We report the volume per atom, Young's modulus and formation energy of 11 crystals of space group P3m1, calculated at the PET-OMat-S level with UPET.

```
crystal      volume per atom (Å³)  Young's modulus (GPa)  formation energy (eV/atom)
Ga2InB3N6                    9.39                    162                     -0.2303
Ti2Nb3CrN6                  10.17                    304                     -1.1307
Hf4TiNbN6                   11.24                    349                     -1.6630
Al6PN5                      11.88                    227                     -1.1680
Ti2CrSiC4                   11.93                    174                      0.0027
Hf2Fe8WMo                   12.99                    166                     -0.1165
Ta3NbC2                     14.04                    278                     -0.6038
CoPdRuSi6                   14.71                    111                     -0.3250
Ga4In2As3P3                 24.17                     85                     -0.2771
Mg4Te2SeS                   29.48                     37                     -1.0689
Cd5HgTe4Se2                 34.32                     36                     -0.4366
```

The highest Young's modulus in the table belongs to Hf4TiNbN6 (349 GPa), and the lowest to Cd5HgTe4Se2 (36 GPa). In broad terms, the volume per atom tends to be smaller where the Young's modulus is higher. Comparing Ta3NbC2 with Ga2InB3N6 illustrates a departure from the trend. With a Young's modulus of 278 GPa against 162 GPa, Ta3NbC2 might be expected to follow the pattern, yet its volume per atom of 14.04 Å³ is larger than the 9.39 Å³ found for Ga2InB3N6. The mean Young's modulus is 310 GPa for the 3 crystals that contain niobium and 125 GPa for all others.